**Elemental crystals: volume per atom, Fermi velocity and maximum atomic spin moment**

This brief collects calculated values of volume per atom, Fermi velocity and maximum atomic spin moment for 8 elemental crystals. All calculations were done with PBE in VASP.

```
crystal  structure  volume per atom (Å³)  mean Fermi velocity (×10⁵ m/s)  max. spin moment of an atom (μB)
Sm             hcp                38.615                           0.691                             5.716
Sm            R-3m                38.432                           0.641                             5.703
Tm             hcp                34.242                           0.477                             1.194
Gd             hcp                33.513                           1.882                             7.009
Gd             bcc                33.073                           2.832                             7.012
Nd             bcc                31.832                           1.314                             3.375
Co          I4/mmm                11.041                           3.436                             1.752
Co        P6_3/mmc                10.832                           3.199                             1.645
```

Among these crystals, Co (I4/mmm) has the highest Fermi velocity (3.436 ×10⁵ m/s) and Tm the lowest (0.477 ×10⁵ m/s). In most cases, a crystal whose Fermi velocity is higher has a smaller volume per atom. For Sm (hcp) and Tm, the relation is reversed. The Fermi velocity of Sm (hcp) is higher (0.691 ×10⁵ m/s against 0.477 ×10⁵ m/s), but its volume per atom is larger (38.615 Å³ against 34.242 Å³).